For 18 crystals of space group R3m, the table shows minimum direct gaps. These are results of G0W0@PBE calculations run in VASP. Crystal structures were relaxed with r2SCAN before these calculations. Unlike the other columns, mean atomic mass follows from the formula alone.

```
crystal,minimum direct gap (eV),mean atomic mass (u)
RbClO3,8.7,33.8
KClO3,8.6,24.5
KPO3,6.6,23.6
NaSeCN,5.7,32.0
Cs2CdSeSO6,5.7,53.2
YAlO3,5.5,32.8
GaBN2,4.8,27.1
ScAlN2,4.3,25.0
ZrHfPb2O6,3.7,78.0
AgCNO,3.7,37.5
Na3SbSeS3,3.2,45.7
Bi3AsSe3,2.2,134.1
KGeI3,1.7,98.5
AlGaIn2P4,1.6,56.3
BeHgS2,1.6,68.4
CsGeI3,1.6,117.2
Al2SbAs,1.3,62.7
GeSnSeS,0.5,75.6
```

On the whole, the minimum direct gap is smaller where the mean atomic mass is higher. One exception: Bi3AsSe3 has a higher mean atomic mass than Al2SbAs, 134.1 u against 62.7 u, but a larger minimum direct gap, 2.2 eV against 1.3 eV. Taking the 7 crystals that contain oxygen, the minimum direct gap averages 6.1 eV, against 2.6 eV for the remainder. The minimum direct gap ranges from 0.5 eV for GeSnSeS to 8.7 eV for RbClO3.